## Calculated density of states near the Fermi level, maximum zone-centre phonon frequency without LO shift and mean nearest-neighbour distance across crystals of four elements

The table lists 17 crystals of four elements. For each one it gives the density of states near the Fermi level, maximum zone-centre phonon frequency without LO shift and mean nearest-neighbour distance. All values were calculated with PBEsol in the unnamed plane-wave code.

| crystal | DOS within 0.2 eV of the Fermi level (states/eV per atom) | max. phonon at Γ, no LO shift (cm⁻¹) | mean nearest-neighbour distance (Å) |
|---|---|---|---|
| TaMoCN (P4/mmm) | 0.5 | 503.62 | 2.17 |
| HfTa2NbN4 (Pmm2) | 0.4 | 618.08 | 2.21 |
| CuIrWMo (Pmm2) | 0.7 | 243.69 | 2.68 |
| ZrHf2TaN4 (P3m1) | 0.3 | 667.32 | 2.22 |
| Rb2AgPdF6 (I4/mmm) | 0.3 | 479.16 | 2.27 |
| ZrNb2MoN4 (P-6m2) | 0.4 | 652.25 | 2.18 |
| Hf2TaNbC4 (Pmmm) | 0.4 | 691.35 | 2.21 |
| TiAlCuIr (F-43m) | 0.8 | 304.69 | 2.61 |
| SrCuTeO (Cmcm) | 0.5 | 575.03 | 2.13 |
| Ti2Ta2CN (P3m1) | 0.7 | 658.80 | 2.12 |
| HfTaNb2C2 (P3m1) | 0.7 | 636.07 | 2.19 |
| Sc2Ga2As3N (I4/mmm) | 0.2 | 613.12 | 2.34 |
| CuAgRhRu (F-43m) | 1.5 | 239.67 | 2.62 |
| Ta2WMoC4 (Pmm2) | 0.5 | 649.25 | 2.21 |
| TaNbAsP (Imm2) | 0.2 | 382.09 | 2.54 |
| KSrNb2O6 (P4/mmm) | 0.2 | 759.92 | 2.16 |
| CrFeCoGe (F-43m) | 0.7 | 259.31 | 2.44 |

KSrNb2O6 has the highest maximum zone-centre phonon frequency without LO shift in the table, at 759.92 cm⁻¹. CuAgRhRu has the lowest, at 239.67 cm⁻¹. In most cases, the crystal with the higher maximum zone-centre phonon frequency without LO shift has the smaller mean nearest-neighbour distance. Not every crystal fits. ZrHf2TaN4 has a higher maximum zone-centre phonon frequency without LO shift than SrCuTeO, 667.32 cm⁻¹ against 575.03 cm⁻¹. Yet its mean nearest-neighbour distance is larger, 2.22 Å against 2.13 Å.